This table gives calculated values of the mean nearest-neighbour distance and band gap for 15 crystals that contain selenium. All values come from PBEsol calculations run in VASP 6.6.1. These calculations cannot decide whether each crystal can be made in practice, and a few of them exist only on paper.

```
crystal,structure,mean nearest-neighbour distance (Å),band gap (eV)
TiSe2O6,P2_1/c,1.740,2.51
CaSe,P6_3/mmc,2.868,2.30
Ba2SeS,P4/mmm,3.223,1.91
CuBSeS,I2_12_12_1,2.054,1.51
Mg7HgTe2Se6,Amm2,2.602,1.39
Zn6TeSe3S2,Cm,2.388,1.06
Cd4SeS3,Amm2,2.539,0.76
Cu3PSe2S2,C2,2.206,0.45
Ge7Se4S3,R3m,2.614,0.28
AgAuSe,Fddd,2.544,0.00
CuSe3,P4/mmm,2.398,0.00
SnPbSe2,P4/mmm,3.015,0.00
CdHg2Se2S,Imm2,2.579,0.00
TaNb3Se8,P2/m,2.549,0.00
GeSb2Te2Se2,I-4m2,2.877,0.00
```

For these crystals, knowing the mean nearest-neighbour distance tells you little about the band gap. Compare Mg7HgTe2Se6 and Ge7Se4S3. Their mean nearest-neighbour distance is almost equal, at 2.602 Å and 2.614 Å, while the band gap is 1.39 eV for Mg7HgTe2Se6 and 0.28 eV for Ge7Se4S3.